**Results for sheets that contain bromine: minimum direct gap, electron affinity and ionisation energy**

For 12 sheets that contain bromine, we calculated the minimum direct gap, electron affinity and ionisation energy with LDA, using CP2K 2026.2. The results are collected in the table.

```
crystal                     form  minimum direct gap (eV)  electron affinity (eV)  ionisation energy (eV)
ZnCdBr4             single layer                      3.4                    3.86                    7.26
ZrBr2               single layer                      0.6                    3.93                    4.50
BiBrO               single layer                      2.8                    5.41                    7.65
ZrBrN                   3 layers                      1.7                    4.99                    6.71
YBrO                single layer                      4.7                    2.89                    7.62
SbBrO               single layer                      2.7                    5.51                    7.15
CdBr2       parallel, Br over Cd                      3.0                    4.44                    7.40
InBr3               single layer                      3.0                    4.44                    7.43
ZnCdBr2Cl2          single layer                      3.6                    3.88                    7.39
GaSBr               single layer                      1.5                    5.13                    6.48
BiSbBr6             single layer                      2.7                    4.47                    7.03
ZnHgBr4             single layer                      2.2                    4.78                    6.88
```

In most cases, the crystals whose ionisation energy is higher are also those whose minimum direct gap is larger. BiBrO and ZnCdBr2Cl2 go against this tendency. The ionisation energy is 7.65 eV for BiBrO and 7.39 eV for ZnCdBr2Cl2, so it is higher for BiBrO, but the minimum direct gap of BiBrO is smaller: 2.8 eV compared with 3.6 eV.